The table lists the calculated distance to the site's neighbours and change in volume per atom of 7 point defects in crystals that contain germanium. All values were obtained with PET-MAD-S 1.6 in UPET.

```
crystal,crystal structure,defect,mean distance to neighbours (Å),change in volume (%)
Nb3Ge,Pm-3n,"Al-doped, cell of 32 atoms",2.89,0.2
W3Si5Ge,Fmm2,6.67% In,2.71,2.6
SiGe,zinc blende,6.25% Bi,2.69,2.7
NiPtGe,Pmmn,12.5% Cu,2.67,0.7
CaBe2Ge2,P4/nmm,"In-doped, cell of 30 atoms",2.52,1.5
Si3Ge2Sn2C3,R3m,12.5% In,2.49,1.1
Si15Ge,Cm,"Al-doped, cell of 48 atoms",2.46,0.7
```

SiGe with 6.25% Bi shows the largest change in volume per atom in the table, 2.7 %. The smallest change in volume per atom, 0.2 %, belongs to Al-doped Nb3Ge. Within this table, knowing the change in volume per atom of a crystal does not indicate its distance to the site's neighbours. Averaged over the 4 crystals that contain silicon, the change in volume per atom is 1.8 %. For the remaining crystals it is 0.8 %.